Crystals of three elements: minimum direct gaps

The values of minimum direct gaps in the table come from MS2 calculations in GPAW 26.7.0 on 11 crystals of three elements. The structures come from a prior relaxation with r2SCAN. The formula alone fixes the mean atomic mass, so the calculations do not affect it.

| crystal | structure | mean atomic mass (u) | minimum direct gap (eV) |
|---|---|---|---|
| CaTiO3 | cubic perovskite | 27.19 | 2.81 |
| Ba3WO6 | R-3 | 69.18 | 3.24 |
| YAlO3 | R32 | 32.78 | 4.62 |
| ZnCdTe2 | P3m1 | 108.25 | 0.97 |
| CsCdCl3 | cubic perovskite | 70.33 | 2.86 |
| NaGaSe2 | R-3m | 62.66 | 1.19 |
| SrWO4 | I4_1/a | 55.91 | 4.66 |
| CaZn2O3 | I-4m2 | 36.47 | 1.55 |
| K5NaSe3 | P-62m | 50.60 | 1.59 |
| TaSbO5 | P2/m | 54.67 | 2.07 |
| YTaO4 | P-4m2 | 55.64 | 3.02 |

We find no clear link between the mean atomic mass and the minimum direct gap in this set. For the 7 crystals that contain oxygen, the mean minimum direct gap is 3.14 eV, while the remaining crystals average 1.65 eV. SrWO4 and YTaO4 have nearly the same mean atomic mass (55.91 u and 55.64 u) but clearly different values of the minimum direct gap (4.66 eV and 3.02 eV). Of all entries, SrWO4 has the largest minimum direct gap, at 4.66 eV, and ZnCdTe2 has the smallest, at 0.97 eV.